**Calculated volume per atom, formation energy and net spin moment per atom for crystals that contain carbon**

The table below gives volume per atom, formation energy and net spin moment per atom for 8 crystals that contain carbon, all calculated with PBE using VASP.

```
crystal       structure  volume per atom (Å³)  formation energy (eV/atom)  net moment per atom (μB)
Cr3Al4C6           R-3m                 10.23                       0.119                      0.37
Ta2CoC2          P4/mnc                 10.60                       0.019                      0.00
Mn3Cu2MoC         Fd-3m                 11.90                       0.338                      0.93
Zn4Ni2Ir11C6       Pmmm                 12.24                       0.482                      0.08
Y2MnC4             Ibam                 13.08                      -0.275                      0.13
CoPd4C           P2_1/c                 13.41                       0.175                      0.21
Ta3Al2FeC         Fd-3m                 13.90                      -0.541                      0.00
Sr5Cr2C6           R-3m                 20.33                       0.568                      0.40
```

Volume per atom ranges from 10.23 Å³ for Cr3Al4C6 up to 20.33 Å³ for Sr5Cr2C6. Between formation energy and volume per atom there is no clear pattern in this table.

These calculations say nothing about whether every crystal listed here can actually be made, and some are known only on paper.